**Surface energy and minimum direct gap for a set of films that contain sulfur**

Listed here are 10 films that contain sulfur together with their surface energy and minimum direct gap, each obtained from an LDA calculation in VASP 6.6.1.

```
crystal	crystal structure	film	surface energy (J/m²)	minimum direct gap (eV)
Na2SO4(010)	Fddd	11.9 Å	0.5	4.57
MgZn4S5(11-20)	R3m	7.6 Å	0.6	2.55
Zn2GeS4(101)	I-42m	9.3 Å	0.5	2.52
Zn2SeS(11-20)	P3m1	7.7 Å	0.5	2.35
Ga2S3(100)	Imm2	5.4 Å	0.7	2.03
Pb3SeS2(11-20)	P-3m1	4.2 Å	0.3	1.75
AgGaS2(110)	I-42d	7.9 Å	0.5	1.71
Hg2TeS(11-20)	R3m	4.3 Å	0.2	1.23
BiSb3Te4S2(010)	Cm	8.3 Å	0.4	0.90
PbS(001)	rock salt	17.5 Å	0.3	0.79
```

The surface energy is highest for Ga2S3(100) and lowest for Hg2TeS(11-20), with values of 0.7 J/m² and 0.2 J/m². Where the surface energy is higher, the minimum direct gap is mostly larger as well. Ga2S3(100) goes against this trend. Its surface energy is higher than that of Na2SO4(010), 0.7 J/m² against 0.5 J/m². Yet its minimum direct gap is smaller, 2.03 eV against 4.57 eV.